Crystals of space group P6/mmm: density, formation energy and volume per atom

The following table gathers 7 crystals of space group P6/mmm, together with their density, formation energy and volume per atom as calculated at the PET-MAD-S 1.6 level in UPET 0.3.1. The mean atomic mass is included for comparison. It follows from the formula rather than from any calculation.

```
crystal   density (g/cm³)  mean atomic mass (u)  formation energy (eV/atom)  volume per atom (Å³)
Ba2PtGe3              4.4                114.61                       -0.04                 43.28
Sr2PtGe3              4.8                 98.04                        0.02                 34.13
BaGa2                 5.3                 92.26                       -0.59                 28.68
Ca2PtGe3              4.7                 82.19                       -0.03                 28.78
LaRh3B2               9.5                 78.21                       -0.74                 13.63
LaZn5                 7.3                 77.63                       -0.37                 17.69
HfB2                 11.3                 66.70                       -1.08                  9.78
```

As a rule, though not without exceptions, the crystals whose volume per atom is larger are those whose density is lower. Contrary to this tendency, Sr2PtGe3 has a larger volume per atom than Ca2PtGe3 (34.13 Å³ against 28.78 Å³), while its density is higher (4.8 g/cm³ against 4.7 g/cm³). For the 3 crystals in the table that contain germanium, the volume per atom averages 35.40 Å³. The other crystals have a mean volume per atom of 17.45 Å³.